## Calculated elastic constant C11 and density for crystals that contain hafnium

For 13 crystals that contain hafnium, the elastic constant C11 and density were calculated with PET-MAD-S 1.6 in UPET 0.3.1 and collected in the table below.

| crystal | structure | C11 (GPa) | density (g/cm³) |
|---|---|---|---|
| Hf3CdN4 | Pm-3m | 483 | 12.287 |
| Hf3TaNb2C6 | P-3m1 | 476 | 11.485 |
| HfTaC2 | P4/mmm | 442 | 13.609 |
| Hf2Mo2C3N | R3m | 440 | 11.139 |
| HfTi3CN3 | R3m | 428 | 7.597 |
| ZrHf2Nb2N5 | I4mm | 407 | 10.231 |
| HfNbN2 | P6_3/mmc | 391 | 11.117 |
| HfCuN2 | P3m1 | 359 | 9.736 |
| HfTiN2 | R3m | 296 | 7.933 |
| HfO2 | rutile | 284 | 9.301 |
| HfSnC2 | P-4m2 | 256 | 8.327 |
| Hf3P2S3 | P-62m | 246 | 7.422 |
| HfTeF2 | P4/mmm | 220 | 5.960 |

The table showed a tendency for crystals of higher density to have a higher elastic constant C11. Compared with HfTi3CN3, HfCuN2 had a higher density, 9.736 g/cm³ against 7.597 g/cm³, but a lower elastic constant C11, 359 GPa against 428 GPa, contrary to the tendency.